### Table of maximum shift of a host atom, defect formation energy, density of states near the Fermi level and outward shift of the neighbours for a set of point defects in crystals that contain silicon

Calculations with PBEsol in the unnamed plane-wave code have now been completed for 19 point defects in crystals that contain silicon, and the table presents the resulting maximum shift of a host atom, defect formation energy, density of states near the Fermi level and outward shift of the neighbours.

```
crystal      crystal structure                                                                               defect  max. shift of a host atom (Å)  defect formation energy (eV)  DOS within 0.4 eV of the Fermi level (states/eV per atom)  mean outward shift of neighbours (Å)
Si2Ge3Sn                  P3m1                                    Sn-on-Si antisite (site 2 of 2), cell of 24 atoms                          0.174                          0.08                                                       0.09                                  0.15
TaSi4C5                    R3m                                            C vacancy (site 2 of 5), cell of 39 atoms                          0.186                          0.89                                                       0.18                                 -0.15
WSiGe                     Amm2                     Si-on-Ge antisite (next to 2 Ge, 3 Si and 5 W), cell of 24 atoms                          0.027                         -0.59                                                       0.20                                 -0.02
PtIrSiGe                Pmc2_1                                                         Pt vacancy, cell of 31 atoms                          0.241                          2.31                                                       0.22                                 -0.05
Ni2Pd3PtSi3               Amm2                                                  Si-on-Ni antisite, cell of 36 atoms                          0.263                          2.37                                                       0.24                                  0.18
Pt8Si5Ge3                   Cm                                    Pt-on-Ge antisite (site 2 of 3), cell of 32 atoms                          0.287                          0.75                                                       0.25                                  0.03
Ni2PtIrSi4                  Pm                                           Ni vacancy (site 1 of 2), cell of 31 atoms                          0.078                          2.15                                                       0.28                                 -0.02
ZrTi3Si8                  Amm2                           Si vacancy (next to 4 Si, 3 Ti and 1 Zr), cell of 35 atoms                          0.130                          1.54                                                       0.30                                 -0.01
SiGeSn                    P3m1                                 Si vacancy (next to 3 Si and 1 Sn), cell of 23 atoms                          2.022                          1.26                                                       0.30                                 -0.47
Nb2Si3C5                  Imm2                                           Si vacancy (site 2 of 2), cell of 29 atoms                          0.306                          2.21                                                       0.30                                  0.30
ZrReSi                   P-62m                                                         Re vacancy, cell of 26 atoms                          0.155                          2.36                                                       0.38                                 -0.02
WSiC2                      R3m                                                    C-on-W antisite, cell of 28 atoms                          0.343                          2.16                                                       0.38                                 -0.24
Mo3Si5Ge                  Fmm2                           Si vacancy (next to 3 Ge, 5 Mo and 2 Si), cell of 26 atoms                          0.169                          2.94                                                       0.41                                 -0.01
BaSi2                CdI2 type                                                         Ba vacancy, cell of 26 atoms                          0.098                          2.82                                                       0.42                                  0.02
ZrTiSi4                   F222                           Si vacancy (next to 9 Si, 2 Ti and 3 Zr), cell of 35 atoms                          0.098                          2.69                                                       0.42                                 -0.01
Hf4Ti3IrSi8                 Pm                                    Hf-on-Ti antisite (site 1 of 3), cell of 32 atoms                          0.064                         -0.04                                                       0.43                                  0.05
Zr2WSi2                 P4/mbm                                                         Zr vacancy, cell of 29 atoms                          0.236                          4.67                                                       0.46                                 -0.14
Ti3MoSi4                  Pmmm  Ti vacancy (site 3 of 3), −1.5% biaxial strain in the (010) plane, cell of 31 atoms                          0.209                          2.01                                                       0.59                                 -0.07
NiRuSi                      Pm                                           Si vacancy (site 2 of 4), cell of 23 atoms                          0.152                          2.98                                                       0.82                                 -0.03
```

Among all entries, the maximum shift of a host atom is largest for the Si vacancy in SiGeSn, with 2.022 Å, and smallest for the Si-on-Ge antisite in WSiGe, with 0.027 Å. A comparison of outward shift of the neighbours and maximum shift of a host atom across the table reveals no clear trend. The defects are neutral, and their energies refer to atoms exchanged with the pure elements.